Calculations with r2SCAN in the unnamed plane-wave code supply the mean nearest-neighbour distance, density of states near the Fermi level and work function of 9 films that contain tantalum, which the following table sets side by side.

```
crystal,crystal structure,film,mean nearest-neighbour distance (Å),DOS within 0.2 eV of the Fermi level (states/eV per atom),work function (eV)
Ta4NbC5(100),–,"9 Å, Ta at the surface",2.1012,0.3,4.2
Ta2AlC(10-10),P6_3/mmc,10.6 Å,2.3019,0.4,4.2
TaAl5Rh4(110),P4/mmm,8.3 Å,2.5369,0.5,4.7
TaNbAsP(100),Imm2,8.4 Å,2.4932,0.6,4.8
Ta2WCN2(010),Amm2,4.4 Å,2.1114,0.8,4.1
TaPd8(100),I4/mmm,16.5 Å,2.7017,0.8,4.7
Ta8Pt(100),I4/mmm,19.2 Å,2.8007,0.8,4.0
Ta10Ni2Si3(101),–,"10 Å, Ni at the surface",2.5459,0.9,4.3
Ti2TaBi(110),P4/mmm,7.4 Å,2.7944,1.1,4.2
```

Crystals with a higher density of states near the Fermi level mostly have a larger mean nearest-neighbour distance as well. With a density of states near the Fermi level of 0.8 states/eV per atom, Ta2WCN2(010) outranks TaAl5Rh4(110) at 0.5 states/eV per atom. Its mean nearest-neighbour distance, however, comes out smaller: 2.1114 Å for Ta2WCN2(010) against 2.5369 Å for TaAl5Rh4(110). Another exception involves Ta10Ni2Si3(101) and Ta8Pt(100). The density of states near the Fermi level of Ta10Ni2Si3(101) is higher, at 0.9 states/eV per atom compared with 0.8 states/eV per atom, but its mean nearest-neighbour distance is smaller: 2.5459 Å versus 2.8007 Å. The highest density of states near the Fermi level belongs to Ti2TaBi(110) (1.1 states/eV per atom) and the lowest to Ta4NbC5(100) (0.3 states/eV per atom). Split the table in two: 3 crystals contain carbon and average a density of states near the Fermi level of 0.5 states/eV per atom, and the remaining ones average 0.8 states/eV per atom.